## Computed band gap and effective electron mass of crystals that contain zirconium

We calculated band gap and effective electron mass for 6 crystals that contain zirconium. The method was optB88-vdW and the program was VASP 6.6.1. The results are collected in the table below. The atomic positions and cell shapes had already been relaxed with r2SCAN. The present calculations start from those structures. Keep in mind that the mean atomic mass is fixed by the formula. It is not an outcome of the calculations.

```
crystal	structure	band gap (eV)	mean atomic mass (u)	electron mass (mₑ)
Zr4NiPt3Ge4	R3m	0.873	108.3	1.29
ZrHf2SnSe8	I-42m	0.502	99.9	0.62
ZrHfSe4	P2_1/m	0.658	97.6	0.35
ZrHf2SnS8	I-42m	1.025	68.6	0.60
ZrHf4GeO12	I222	4.352	59.4	0.61
ZrHf2SnO8	I-42m	3.839	57.9	0.92
```

- Of all the crystals here, Zr4NiPt3Ge4 has the largest effective electron mass, with 1.29 mₑ. The smallest effective electron mass is found for ZrHfSe4, with 0.35 mₑ.
- Knowing the effective electron mass of a crystal here tells us little about its mean atomic mass. The two are not clearly related.
- Down the group, the effective electron mass changes without a consistent direction: ZrHf2SnO8 0.92 mₑ, ZrHf2SnS8 0.60 mₑ, ZrHf2SnSe8 0.62 mₑ.
- A useful pair is ZrHf2SnSe8 and ZrHf4GeO12. Their effective electron mass is almost equal (0.62 mₑ and 0.61 mₑ), but the mean atomic mass is 99.9 u for ZrHf2SnSe8 and 59.4 u for ZrHf4GeO12.